# Films that contain germanium and their calculated electron affinity, mean nearest-neighbour distance and ionisation energy

This table holds calculated values of the electron affinity, mean nearest-neighbour distance and ionisation energy for 14 films that contain germanium, obtained with PBE in the unnamed plane-wave code.

\begin{tabular}{lrrrrr}
\hline
crystal & crystal structure & film & electron affinity (eV) & mean nearest-neighbour distance (Å) & ionisation energy (eV) \\
\hline
Cu2GeS3(010) & Cc & 17.0 Å & 4.7 & 2.263 & 5.0 \\
Ge2Sn3C(11-20) & P3m1 & 8.3 Å & 4.2 & 2.431 & 4.3 \\
Ge3N4(0001) & P6\_3/m & 4.7 Å & 5.7 & 1.804 & 6.1 \\
Zn3GeO4(11-20) & R3m & 6.8 Å & 4.5 & 1.909 & 5.3 \\
LaSiGe(100) & I-4m2 & 4.3 Å & 3.0 & 2.668 & 3.0 \\
SiGe2Pb(100) & Pmn2\_1 & 4.2 Å & 3.9 & 2.555 & 4.3 \\
Si4Ge2SnC3(11-20) & R3m & 3.5 Å & 4.0 & 1.984 & 4.6 \\
GeTe(11-20) & R3m & 10.6 Å & 4.2 & 2.733 & 4.9 \\
NaGe2N3(110) & Cmc2\_1 & 10.1 Å & 2.8 & 1.913 & 4.7 \\
K2Au2GeSe4(010) & – & 10 Å, Se at the surface & 3.6 & 2.621 & 5.1 \\
SnGeSiC(11-20) & R3m & 3.8 Å & 4.0 & 2.016 & 4.9 \\
MgZn3CdGeO6(10-10) & – & 10 Å, Ge at the surface & 4.2 & 1.977 & 5.6 \\
ZnGeP2(110) & I-42d & 3.9 Å & 4.4 & 2.274 & 5.7 \\
Mg4SiGe(101) & P4/mmm & 3.6 Å & 2.9 & 2.716 & 3.5 \\
\hline
\end{tabular}

- The ionisation energy is highest for Ge3N4(0001), at 6.1 eV, and lowest for LaSiGe(100), at 3.0 eV.
- Crystals with a higher ionisation energy tend to have a larger electron affinity as well, though the relation is not strict.
- An exception is K2Au2GeSe4(010): its ionisation energy of 5.1 eV is higher than that of Ge2Sn3C(11-20) (4.3 eV), while its electron affinity of 3.6 eV is smaller than that of Ge2Sn3C(11-20) (4.2 eV).
- Another exception appears with MgZn3CdGeO6(10-10) and Cu2GeS3(010). The ionisation energy of MgZn3CdGeO6(10-10) is higher, 5.6 eV compared with 5.0 eV for Cu2GeS3(010), but its electron affinity (4.2 eV) is smaller than that of Cu2GeS3(010) (4.7 eV).
- For the crystals that contain silicon, 5 in number, the mean ionisation energy is 4.1 eV, while the remaining crystals average 5.2 eV.